### Comparing crystals of three elements by Young's modulus and mean nearest-neighbour distance

This step of the workflow collects the Young's modulus and mean nearest-neighbour distance of 8 crystals of three elements, each calculated with PET-OMAD-S using UPET 0.3.1.

```
crystal             Young's modulus (GPa)  mean nearest-neighbour distance (Å)
Hf4AlC3 (P6_3/mmc)                    271                                2.340
Ti7TaSi8 (Pmmm)                       135                                2.597
Ge3Sn3N8 (C2)                         124                                1.888
PdPt5Ge3 (Amm2)                       106                                2.493
Sr2Mg5Pt5 (Amm2)                       88                                2.720
HfAgSn (P-62m)                         77                                2.794
Pb4Se3S (Pm-3m)                        59                                3.029
AgTeSe2 (I4/mmm)                       54                                2.793
```

At 3.029 Å, the mean nearest-neighbour distance of Pb4Se3S is the largest in this set, while Ge3Sn3N8 has the smallest mean nearest-neighbour distance, 1.888 Å. As a general tendency, the Young's modulus and the mean nearest-neighbour distance move in opposite directions: crystals whose Young's modulus is higher usually have a smaller mean nearest-neighbour distance. Ge3Sn3N8 and Hf4AlC3 are one counterexample. The Young's modulus of Hf4AlC3 (271 GPa) is higher than that of Ge3Sn3N8 (124 GPa), but the mean nearest-neighbour distance of Hf4AlC3 (2.340 Å) is larger than that of Ge3Sn3N8 (1.888 Å).